The table lists the mean nearest-neighbour distance and maximum atomic spin moment of 7 crystals that contain titanium, all calculated with PBEsol in Quantum ESPRESSO 7.5.

```
crystal           mean nearest-neighbour distance (Å)  max. spin moment of an atom (μB)
HfTi2VS8 (P2/m)                                  2.38                             0.711
BaTi3O6 (P4/mmm)                                 2.06                             0.969
TiCl2 (fluorite)                                 2.65                             1.549
TiNbCo4 (F-43m)                                  2.46                             0.364
TiVO4 (Pc)                                       1.85                             0.713
Ti2CrN3 (P-3m1)                                  2.07                             1.781
TiVO4 (P-42_1m)                                  1.90                             0.727
```

In this table, mean nearest-neighbour distance and maximum atomic spin moment show no clear relation. With mean nearest-neighbour distance values of 2.06 Å and 2.07 Å, BaTi3O6 and Ti2CrN3 are close. Their maximum atomic spin moments, 0.969 μB and 1.781 μB, are far apart.

Averaged over the 3 crystals that contain vanadium, the maximum atomic spin moment is 0.717 μB, against 1.166 μB for the rest. The maximum atomic spin moment spans from TiNbCo4, at 0.364 μB, to Ti2CrN3, at 1.781 μB.